### Crystals of space group P4/mmm and their computed volume per atom and minimum direct gap

The volume per atom and minimum direct gap shown in the table for 9 crystals of space group P4/mmm are not measured but computed, using PBEsol as implemented in VASP 6.6.1. The mean atomic mass requires no calculation of the crystal at all, since it follows from the formula.

```
crystal      volume per atom (Å³)  minimum direct gap (eV)  mean atomic mass (u)
SrAlS2F                     17.46                      0.7                  39.5
SrSc2TiO6                   12.40                      0.2                  32.1
Ba3HfTi2O9                  13.25                      1.9                  55.3
Sr3ZrTi2O9                  12.65                      2.0                  39.6
Cs3RbIBrCl2                 45.54                      4.1                  95.2
LiInTl2Cl6                  25.75                      1.7                  74.3
Ca6P2TeC                    28.99                      0.2                  44.2
La2MgTiO6                   11.80                      1.8                  44.6
Cs2PdBr4                    40.82                      1.4                  98.8
```

The table suggests that the volume per atom follows the mean atomic mass in the same direction, so that a higher mean atomic mass generally goes along with a larger volume per atom. Compare La2MgTiO6 with SrAlS2F: La2MgTiO6 has the higher mean atomic mass, 44.6 u against 39.5 u, while its volume per atom of 11.80 Å³ is smaller than the 17.46 Å³ of SrAlS2F. Ca6P2TeC and La2MgTiO6 have nearly the same mean atomic mass, 44.2 u and 44.6 u, yet their volume per atom differs clearly, at 28.99 Å³ and 11.80 Å³ respectively. A mean volume per atom of 12.53 Å³ is found for the 4 crystals that contain oxygen, against 31.71 Å³ for all the rest. A calculation of this sort does not establish that a crystal can be made, and some of the crystals considered here exist only on paper.